## Crystals of space group P3_121: transverse speed of sound, lattice parameter a, elastic constant C44 and density

Calculations with PBEsol in VASP gave transverse speed of sound, lattice parameter a, elastic constant C44 and density for 9 crystals of space group P3_121, as tabulated below.

| crystal | transverse speed of sound (km/s) | a (Å) | C44 (GPa) | density (g/cm³) |
|---|---|---|---|---|
| InPO4 | 1.57 | 4.9805 | 10.41 | 4.135 |
| Te | 1.89 | 4.3137 | 45.66 | 6.616 |
| Se | 1.90 | 4.0271 | 38.30 | 5.458 |
| TiO2 | 2.42 | 5.7120 | 8.34 | 2.244 |
| BeCl2 | 2.58 | 5.7136 | 19.20 | 2.159 |
| BeF2 | 3.04 | 4.7440 | 29.05 | 2.313 |
| B2S3 | 3.24 | 5.4152 | 27.01 | 2.242 |
| SiO2 | 3.93 | 4.9581 | 52.59 | 2.579 |
| BeH2 | 5.51 | 4.0930 | 36.71 | 0.842 |

Values of density range from 0.842 g/cm³ for BeH2 to 6.616 g/cm³ for Te. Density generally runs against transverse speed of sound: crystals whose transverse speed of sound is higher mostly have a lower density.

The tendency does not hold for SiO2 and BeCl2. With transverse speed of sound values of 3.93 km/s and 2.58 km/s, the density of SiO2 is higher: 2.579 g/cm³ against 2.159 g/cm³. Mean density is 1.771 g/cm³ for the 3 crystals that contain beryllium and 3.879 g/cm³ for the rest.